# Crystals that contain germanium: formation energy, density and volume per atom

I ran 14 crystals that contain germanium through VASP at the r2SCAN level. The table gives their formation energy, density and volume per atom.

```
crystal,structure,formation energy (eV/atom),density (g/cm³),volume per atom (Å³)
GeO2,fluorite,-1.10,6.48,8.93
Mg3SiGe2N6,C2/m,-0.72,5.04,9.06
Co2SiGe,P2_1,-0.26,8.07,11.25
ZnGeN2,R3m,-0.17,5.95,11.57
CdCu2GeO4,I4mm,-0.84,6.39,12.22
ZrHf2GeO8,C222,-3.29,6.86,13.08
Ba2GePbO6,P4/mmm,-2.15,7.77,13.90
Mo3SiGe5,C2,-0.10,8.49,14.75
TaSiGe,F222,-0.26,10.09,15.45
Ta2Si3Ge3C2,R3m,0.42,6.96,16.41
Si5Ge4Sn3C4,P3m1,0.49,4.89,17.74
ThOs2Ge2,I4/mmm,-0.52,13.67,18.41
Cu2GeS3,Cm,-0.33,4.43,18.50
GeSb2Te2S2,Cm,-0.08,4.90,30.74
```

I see no clear link between density and formation energy in this table.